Results for crystals that contain antimony: maximum atomic spin moment and formation energy

Below are 12 crystals that contain antimony with their maximum atomic spin moment and formation energy. The values come from calculations with PBE, run in VASP. The mean atomic mass is not a calculated result. It follows from the formula.

```json
[
  {"crystal": "ScMn2SbO6 (Fm-3m)", "max. spin moment of an atom (μB)": 4.6, "formation energy (eV/atom)": -1.533, "mean atomic mass (u)": 37},
  {"crystal": "Mn3In2Co6Sb (P-3m1)", "max. spin moment of an atom (μB)": 3.2, "formation energy (eV/atom)": -0.019, "mean atomic mass (u)": 72},
  {"crystal": "La2Ni2Pd7Sb3 (Cmcm)", "max. spin moment of an atom (μB)": 0.0, "formation energy (eV/atom)": -0.635, "mean atomic mass (u)": 108},
  {"crystal": "FeSbAsS (P4/nmm)", "max. spin moment of an atom (μB)": 2.0, "formation energy (eV/atom)": 0.170, "mean atomic mass (u)": 71},
  {"crystal": "Hf4MnSb (P4/mcc)", "max. spin moment of an atom (μB)": 0.0, "formation energy (eV/atom)": -0.260, "mean atomic mass (u)": 148},
  {"crystal": "V3Al3BiSb2 (C2)", "max. spin moment of an atom (μB)": 0.6, "formation energy (eV/atom)": 0.022, "mean atomic mass (u)": 76},
  {"crystal": "WMoSb2 (P-3m1)", "max. spin moment of an atom (μB)": 0.3, "formation energy (eV/atom)": 0.448, "mean atomic mass (u)": 131},
  {"crystal": "Mn2In3Rh2Sb (Pm)", "max. spin moment of an atom (μB)": 3.3, "formation energy (eV/atom)": -0.068, "mean atomic mass (u)": 98},
  {"crystal": "TiMnSb2 (P-3m1)", "max. spin moment of an atom (μB)": 3.3, "formation energy (eV/atom)": -0.243, "mean atomic mass (u)": 87},
  {"crystal": "TlCoSb (Pna2_1)", "max. spin moment of an atom (μB)": 0.0, "formation energy (eV/atom)": 0.215, "mean atomic mass (u)": 128},
  {"crystal": "CaMnSb2 (P4/nmm)", "max. spin moment of an atom (μB)": 3.6, "formation energy (eV/atom)": -0.476, "mean atomic mass (u)": 85},
  {"crystal": "Ba3CrSb2As (Cmce)", "max. spin moment of an atom (μB)": 3.0, "formation energy (eV/atom)": -0.792, "mean atomic mass (u)": 112}
]
```

Of these crystals, 6 contain manganese. Their mean maximum atomic spin moment is 3.0 μB, against 1.0 μB for the others. Most pairs of crystals follow one pattern. The one with the larger maximum atomic spin moment has the lower mean atomic mass. An exception is Mn2In3Rh2Sb. It has a larger maximum atomic spin moment than FeSbAsS (3.3 μB and 2.0 μB), yet a higher mean atomic mass (98 u and 71 u). WMoSb2 and La2Ni2Pd7Sb3 likewise do not follow the tendency. With 0.3 μB, the maximum atomic spin moment of WMoSb2 is larger than the 0.0 μB of La2Ni2Pd7Sb3. Its mean atomic mass of 131 u is nonetheless higher than 108 u.